**Log entry: ionisation energy and band gap of films that contain sulfur**

The table below lists ionisation energy and band gap for 13 films that contain sulfur, all calculated with revTPSS in VASP. The crystal structures were relaxed beforehand with PBEsol.

```
crystal          crystal structure                    film  ionisation energy (eV)  band gap (eV)
Pb5SeS4(010)                  Immm                  11.9 Å                    4.38          1.159
SnS(010)                      Pnma                   8.0 Å                    5.13          1.155
GePbSeS(100)                Pmn2_1                   6.1 Å                    4.41          0.453
KCSN(010)                     Pbcm                   6.6 Å                    6.20          4.622
CdS(10-10)                wurtzite                  14.3 Å                    5.92          1.552
Zn5Se3S2(110)                    –  10 Å, S at the surface                    5.76          2.016
LaSO(110)                     Cmce                   5.4 Å                    3.97          2.350
HgS(10-10)                  P6_3mc                   7.2 Å                    5.11          0.541
SnS2(001)                    Fd-3m                  10.4 Å                    6.00          1.050
BaZnSO(100)                   Cmcm                   3.9 Å                    4.84          2.901
Ge5Te2Se2S(010)                 Cm                   4.0 Å                    4.94          0.959
PbS(11-20)               NiAs type                   8.1 Å                    4.39          0.952
CuBS2(110)                   I-42d                   3.5 Å                    5.87          2.239
```

Of all crystals in the table, KCSN(010) has the highest ionisation energy (6.20 eV) and LaSO(110) the lowest ionisation energy (3.97 eV). Sorting by ionisation energy leaves the band gap column without any clear trend. If we group the 3 crystals that contain lead on their own, their ionisation energy averages 4.39 eV. The others average 5.37 eV.